Results for crystals that contain sodium, net spin moments per atom

For 13 crystals that contain sodium, net spin moments per atom were computed with LDA, using FLEUR, and are collected below. The geometries used here come from an earlier relaxation with PBE. For reference, the mean atomic mass is read off the formula rather than calculated. Whether every crystal listed here can actually be made is not settled by calculations like these, and some are known only on paper.

| crystal | structure | net moment per atom (μB) | mean atomic mass (u) |
|---|---|---|---|
| NaDyS2 | R-3m | 1.250 | 62 |
| NaGdGa6 | P4/mmm | 0.876 | 75 |
| NaEuGa6 | P4/mmm | 0.852 | 74 |
| NaCrTe2 | R-3m | 0.750 | 83 |
| NaCrSe2 | R-3m | 0.750 | 58 |
| Na3GdBr6 | R3 | 0.700 | 71 |
| Na2MgMn3O8 | R-3m | 0.643 | 26 |
| NaTmO2 | I4_1/amd | 0.500 | 56 |
| NaVS2 | R-3m | 0.500 | 35 |
| NaVS2 | R3m | 0.499 | 35 |
| NaVS2 | P-3m1 | 0.499 | 35 |
| NaCoCuS2 | P3m1 | 0.431 | 42 |
| NaNiCuS2 | P3m1 | 0.000 | 42 |

There is a general tendency for a larger net spin moment per atom to come with a higher mean atomic mass. Compared with NaCoCuS2, Na2MgMn3O8 has a larger net spin moment per atom, 0.643 μB against 0.431 μB, and nevertheless a lower mean atomic mass, 26 u against 42 u.